Mean nearest-neighbour distance and formation energy of crystals of space group P4/mmm

Ran 17 crystals of space group P4/mmm in the unnamed code with r2SCAN. The table lists the resulting mean nearest-neighbour distance and formation energy. The mean atomic mass column comes from the formula, not from the calculations.

```
crystal     mean nearest-neighbour distance (Å)  formation energy (eV/atom)  mean atomic mass (u)
TiAl5Co                                    2.51                     -0.4367                    35
Sr2HfNbO6                                  2.20                     -3.3202                    54
TiVGe2                                     2.54                     -0.2086                    61
NiAg                                       2.68                      0.3465                    83
SrFeO2                                     2.38                     -1.7327                    44
Al8NiCuW2                                  2.55                     -0.1900                    59
TiNbAl2                                    2.82                     -0.4091                    49
ZrHfZn2O6                                  2.19                     -2.1026                    50
Li4Cd2CS2                                  2.31                     -0.3538                    37
Ba2ScSbO6                                  2.18                     -2.8686                    54
Zr3TiO8                                    2.17                     -3.4982                    37
ScAl2GaAs4                                 2.64                     -0.4901                    59
BaNaTi2O6                                  2.13                     -2.9003                    35
La2GaIn                                    3.32                     -0.6295                   116
Li2MgSn                                    2.93                     -0.2869                    39
InCu                                       2.83                      0.1311                    89
Ba3HfPb2O9                                 2.29                     -2.4821                    77
```

Largest value of formation energy is for NiAg (0.3465 eV/atom). Smallest is for Zr3TiO8 (-3.4982 eV/atom). Trend: higher formation energy, larger mean nearest-neighbour distance. It holds for most rows, not all. One case that does not fit: TiVGe2 against La2GaIn. The formation energy of TiVGe2 is higher (-0.2086 eV/atom against -0.6295 eV/atom). Its mean nearest-neighbour distance is smaller (2.54 Å against 3.32 Å). 7 crystals contain oxygen. Their mean formation energy is -2.7007 eV/atom. The others average -0.2527 eV/atom.